Computed maximum atomic spin moment, substitution energy, change in volume per atom and distance to the site's neighbours for nickel-doped crystals

The table lists the maximum atomic spin moment, substitution energy, change in volume per atom and distance to the site's neighbours of 12 nickel-doped crystals, calculated with PBEsol in the unnamed code.

| crystal | crystal structure | defect | max. spin moment of an atom (μB) | substitution energy (eV) | change in volume (%) | mean distance to neighbours (Å) |
|---|---|---|---|---|---|---|
| FeSi | CsCl type | Ni-doped, cell of 32 atoms | 0.3 | 0.985 | 0.55 | 2.3838 |
| MgAl2O4 | Cmcm | Ni-doped, cell of 70 atoms | 0.7 | 5.920 | 0.13 | 1.9614 |
| ZnAl2O4 | spinel | Ni-doped, cell of 56 atoms | 0.7 | 6.053 | 0.14 | 1.9588 |
| LaAlO3 | R-3c | Ni-doped, cell of 70 atoms | 0.8 | 6.492 | 0.22 | 1.9304 |
| Co2B | I4/mcm | Ni-doped, cell of 24 atoms | 1.0 | 0.036 | 0.05 | 2.4357 |
| MgZnCdO3 | Cm | Ni-doped, cell of 36 atoms | 1.5 | 2.408 | -0.23 | 1.9437 |
| ZnO | zinc blende | Ni-doped, cell of 54 atoms | 1.5 | 2.478 | -0.12 | 1.9403 |
| GaN | wurtzite | Ni-doped, cell of 36 atoms | 1.6 | 3.396 | -0.25 | 1.9366 |
| Co | hcp | Ni-doped, cell of 36 atoms | 1.7 | -0.051 | 0.04 | 2.4497 |
| CoRh | WC type | Ni-doped, cell of 36 atoms | 1.9 | -0.026 | 0.12 | 2.5938 |
| MgCo3O4 | P2/m | Ni-doped, cell of 32 atoms | 2.3 | 0.055 | 0.07 | 2.0645 |
| Fe2Co3Ge | P-3m1 | Ni-doped, cell of 36 atoms | 2.8 | -0.027 | -0.54 | 2.4943 |

Ni-doped Fe2Co3Ge marks the lower end of the change in volume per atom values with -0.54 %, and Ni-doped FeSi the upper end with 0.55 %. The table shows a tendency for the maximum atomic spin moment to decrease as the change in volume per atom increases.

The tendency does not hold between Ni-doped MgCo3O4 and Ni-doped MgZnCdO3: the change in volume per atom is 0.07 % for Ni-doped MgCo3O4 and -0.23 % for Ni-doped MgZnCdO3, but the maximum atomic spin moment is 2.3 μB for Ni-doped MgCo3O4 and 1.5 μB for Ni-doped MgZnCdO3, so Ni-doped MgCo3O4 has the larger maximum atomic spin moment. The comparison of Ni-doped CoRh with Ni-doped ZnO gives another counterexample. Although Ni-doped CoRh has the larger change in volume per atom of the two (0.12 % against -0.12 %), its maximum atomic spin moment is larger than that of Ni-doped ZnO, at 1.9 μB against 1.5 μB. The defect energies refer to neutral defects, with atoms exchanged with the pure elements.